### Table of lithium-doped crystals with computed distance to the site's neighbours and maximum atomic spin moment

The table below lists distance to the site's neighbours and maximum atomic spin moment for 12 lithium-doped crystals, all calculated with r2SCAN+rVV10 in the unnamed code.

| crystal | crystal structure | defect | mean distance to neighbours (Å) | max. spin moment of an atom (μB) |
|---|---|---|---|---|
| ZnAlGaO4 | Imma | Li-doped, cell of 28 atoms | 1.9576 | 0.120 |
| S | P3_221 | Li-doped, cell of 27 atoms | 2.5147 | 0.193 |
| InGaZnO4 | R3m | Li-doped, cell of 49 atoms | 2.0371 | 0.250 |
| GaN | zinc blende | Li-doped, cell of 32 atoms | 2.0511 | 0.286 |
| AlN | zinc blende | Li-doped, cell of 54 atoms | 2.0486 | 0.322 |
| Bi2SeO2 | I4/mmm | Li-doped, cell of 25 atoms | 2.0644 | 0.353 |
| GeO2 | rutile | Li-doped, cell of 24 atoms | 1.9586 | 0.367 |
| SiC | P3m1 | Li-doped, cell of 70 atoms | 2.0836 | 0.381 |
| SnS2 | P6_3mc | Li-doped, cell of 24 atoms | 2.5483 | 0.392 |
| CuSiO3 | Pmma | Li-doped, cell of 40 atoms | 1.9095 | 0.701 |
| La2MgMnO6 | R-3 | Li-doped, cell of 40 atoms | 2.0220 | 2.515 |
| Fe | bcc | Li-doped, cell of 32 atoms | 2.4575 | 2.846 |

For the maximum atomic spin moment, the extremes are Li-doped Fe (2.846 μB) and Li-doped ZnAlGaO4 (0.120 μB). Knowing the distance to the site's neighbours of a crystal here tells you little about its maximum atomic spin moment. Although Li-doped InGaZnO4 and Li-doped La2MgMnO6 share nearly the same distance to the site's neighbours, 2.0371 Å and 2.0220 Å, their maximum atomic spin moments of 0.250 μB and 2.515 μB are clearly different.